Density of states near the Fermi level and work function for a set of films with (100) faces

Here we compare 9 films with (100) faces. For each one the table gives the density of states near the Fermi level and work function. The values come from LDA calculations in CP2K. Before these calculations we relax all structures with PBEsol.

```
crystal          crystal structure    film  DOS within 0.2 eV of the Fermi level (states/eV per atom)  work function (eV)
Zr2Si(100)                  I4/mcm   9.8 Å                                                       0.79               3.137
ZrAg(100)                   P4/nmm   8.6 Å                                                       0.92               3.781
CaMn2Ge2(100)               I4/mmm   3.9 Å                                                       0.97               3.873
Zr4CuAg(100)                  C2/m  11.4 Å                                                       1.43               4.199
MgMnGe(100)                 P4/nmm   7.7 Å                                                       0.75               4.243
TiGa3(100)                  I4/mmm   3.8 Å                                                       0.85               4.280
Tl2SnPbTe4(100)               C2/m  14.8 Å                                                       0.36               4.381
Al2Ni(100)                    C2/m   6.3 Å                                                       0.42               4.513
CuAg2Sn(100)                Pmn2_1   4.6 Å                                                       0.50               4.771
```

Zr2Si(100) shows the smallest work function, 3.137 eV. CuAg2Sn(100) shows the largest, 4.771 eV. The table shows a trend. The work function is usually smaller in crystals whose density of states near the Fermi level is higher. An exception is Zr4CuAg(100) against Zr2Si(100): Zr4CuAg(100) has the higher density of states near the Fermi level of the two (1.43 states/eV per atom against 0.79 states/eV per atom), yet its work function of 4.199 eV is larger than that of Zr2Si(100) (3.137 eV). Group the crystals. Those that contain zirconium (3 of them) average 3.706 eV in work function. The remaining ones average 4.344 eV.